# Lattice parameter a, band gap and lattice parameter b for a set of crystals of space group P1 that contain oxygen

For 9 crystals of space group P1 that contain oxygen, the lattice parameter a, band gap and lattice parameter b below were calculated with r2SCAN+D3(BJ)-ATM in the unnamed plane-wave code.

| crystal | a (Å) | band gap (eV) | b (Å) |
|---|---|---|---|
| SiO2 | 4.901 | 6.550 | 7.07 |
| GeO2 | 5.137 | 4.448 | 7.41 |
| TaNbO5 | 7.003 | 3.159 | 7.14 |
| TiSi2GeN4O2 | 5.018 | 3.229 | 5.45 |
| Zr3HfO8 | 5.054 | 4.453 | 5.08 |
| ZrHf3O8 | 5.033 | 4.668 | 5.06 |
| Si3GeO8 | 4.917 | 5.782 | 7.04 |
| Y2TaNbO8 | 5.159 | 3.204 | 5.18 |
| SiGeO4 | 4.947 | 5.199 | 7.15 |

Across this table, lattice parameter b and band gap vary without a clear connection. SiO2 and TaNbO5 have nearly the same lattice parameter b (7.07 Å and 7.14 Å), but their band gap differs clearly: 6.550 eV against 3.159 eV. The lattice parameter b ranges from 5.06 Å for ZrHf3O8 to 7.41 Å for GeO2.